Table of minimum direct gap, surface energy, mean nearest-neighbour distance and ionisation energy for films that contain indium

This table contains calculated minimum direct gap, surface energy, mean nearest-neighbour distance and ionisation energy for 13 films that contain indium. Method: r2SCAN. Program: unnamed code.

```
crystal             crystal structure    film  minimum direct gap (eV)  surface energy (J/m²)  mean nearest-neighbour distance (Å)  ionisation energy (eV)
AlInSbN(11-20)                   P3m1   7.7 Å                     0.27                    0.2                                2.098                    4.81
In3Sb2As(010)                    Imm2  20.7 Å                     0.41                    0.4                                2.712                    4.78
Ga3InSb2As2(11-20)               P3m1   6.4 Å                     0.66                    0.4                                2.524                    5.17
In3SbAsP(100)                    Imm2   8.7 Å                     0.91                    0.5                                2.621                    4.90
InAs(110)                 zinc blende  10.9 Å                     0.95                    0.6                                2.630                    5.09
In3AsP2(100)                     Imm2   6.3 Å                     1.27                    0.7                                2.552                    5.32
Ga2In3As5(11-20)                  R3m   8.4 Å                     1.31                    0.5                                2.513                    5.18
YSc2In2N5(010)                   Imm2   4.6 Å                     1.36                    1.0                                2.243                    4.02
GaInP2(11-20)                    P3m1   6.0 Å                     1.61                    0.7                                2.382                    5.74
ScInSe2(11-20)                    R3m   3.8 Å                     2.11                    0.4                                2.703                    5.67
AlInP2(11-20)                    P3m1  10.0 Å                     2.12                    0.7                                2.392                    5.66
AlInO3(11-20)                     R3c   5.2 Å                     2.18                    1.4                                1.906                    6.62
ScInO3(11-20)                     R3c   8.2 Å                     2.56                    1.5                                2.046                    6.79
```

A higher surface energy mostly goes with a larger minimum direct gap in this set. The tendency does not hold in every case. Compare InAs(110) and ScInSe2(11-20): the former has the higher surface energy (0.6 J/m² against 0.4 J/m²), but its minimum direct gap is smaller (0.95 eV against 2.11 eV). The comparison of YSc2In2N5(010) with AlInP2(11-20) is also not in line with the tendency: YSc2In2N5(010) has the higher surface energy of the two (1.0 J/m² for YSc2In2N5(010), 0.7 J/m² for AlInP2(11-20)), and nevertheless its minimum direct gap is smaller (1.36 eV for YSc2In2N5(010), 2.12 eV for AlInP2(11-20)). Across the table, the surface energy ranges from 0.2 J/m² for AlInSbN(11-20) to 1.5 J/m² for ScInO3(11-20). For the 4 entries that contain antimony, the mean surface energy is 0.4 J/m², compared with 0.8 J/m² for all other entries.